## Point defects in crystals that contain niobium compared by change in volume per atom and substitution energy

The 10 point defects in crystals that contain niobium in this table are compared by change in volume per atom and substitution energy. The calculations used r2SCAN and were run in VASP.

| crystal | crystal structure | defect | change in volume (%) | substitution energy (eV) |
|---|---|---|---|---|
| TaNbVN3 | R3 | Hf-doped, cell of 24 atoms | 0.81 | −0.31 |
| Nb3Ge | Pm-3n | Sb-doped, cell of 32 atoms | 1.07 | −0.01 |
| TaNb3P4 | C2 | Pb-doped, cell of 32 atoms | 2.49 | 4.74 |
| Zr2TaNbN4 | Pmm2 | Bi-doped, cell of 32 atoms | 2.95 | 6.69 |
| ZrNbC2 | R-3m | Ti-doped, cell of 28 atoms | −0.48 | −0.46 |
| NbC | rock salt | Ta-doped, cell of 32 atoms | −0.05 | −0.08 |
| Hf2Ta3NbC6 | P2/m | Pb-doped, cell of 24 atoms | 3.49 | 7.52 |
| NbAu3Te4 | P-43m | Mg-doped, cell of 32 atoms | 1.39 | −0.29 |
| NbSi2 | P6_422 | Zr-doped, cell of 27 atoms | 1.41 | 0.14 |
| NbAlRu2 | Heusler | Hg-doped, cell of 32 atoms | 1.27 | 3.26 |

The substitution energy is highest for Pb-doped Hf2Ta3NbC6 (7.52 eV) and lowest for Ti-doped ZrNbC2 (−0.46 eV). Sorted by substitution energy, the crystals fall roughly into the same order by change in volume per atom. A higher substitution energy usually comes with a larger change in volume per atom.

The tendency does not hold for Sb-doped Nb3Ge and Mg-doped NbAu3Te4. The substitution energy of Sb-doped Nb3Ge, −0.01 eV, is higher than that of Mg-doped NbAu3Te4, −0.29 eV, but its change in volume per atom, 1.07 %, is smaller than the 1.39 % of Mg-doped NbAu3Te4. The 4 crystals that contain tantalum have a mean substitution energy of 4.66 eV. For the others the mean is 0.43 eV.

Energies of the defects refer to the neutral state and to exchange of atoms with the pure elements.